What follows is a set of 11 point defects in crystals that contain phosphorus, with the distance to the site's neighbours and change in volume per atom of each worked out by calculation with GFN1-xTB in tblite 0.8.0.

```
crystal     crystal structure                      defect  mean distance to neighbours (Å)  change in volume (%)
Al2GaInP4                  Pm  Sn-doped, cell of 32 atoms                            2.587                -0.786
Al2Ga2As3P                R3m  Zn-doped, cell of 32 atoms                            2.514                 0.153
Al4AsP3                   R3m  Ga-doped, cell of 32 atoms                            2.464                 0.225
AlGaAsP                  Pmm2                    12.5% Zn                            2.542                 0.797
Al5As3P2                  R3m  Zn-doped, cell of 30 atoms                            2.538                 0.870
In2AsP                     Cm   S-doped, cell of 24 atoms                            2.614                 0.916
Ga4As3P                  P3m1  Sn-doped, cell of 32 atoms                            2.668                 1.004
In5As4P                   R3m  Se-doped, cell of 30 atoms                            2.682                 1.135
Al5GaAs2P4               P3m1  Pb-doped, cell of 48 atoms                            2.722                 2.007
AlP                  wurtzite                    6.25% Te                            2.660                 3.382
Al5InP6                  C222  Te-doped, cell of 24 atoms                            2.734                 3.416
```

The distance to the site's neighbours and the change in volume per atom move together for most of these crystals, a larger distance to the site's neighbours generally coming with a larger change in volume per atom. The comparison of Sn-doped Al2GaInP4 with Ga-doped Al4AsP3 goes against the trend. With 2.587 Å to 2.464 Å, Sn-doped Al2GaInP4 has the larger distance to the site's neighbours, but with -0.786 % to 0.225 %, its change in volume per atom is the smaller of the two.

No crystal in the table has a distance to the site's neighbours above that of Te-doped Al5InP6, which comes to 2.734 Å, and none falls below that of Ga-doped Al4AsP3, at 2.464 Å. Sn-doped Ga4As3P and AlP with 6.25% Te have almost the same distance to the site's neighbours, 2.668 Å and 2.660 Å, yet their change in volume per atom differs clearly: 1.004 % against 3.382 %.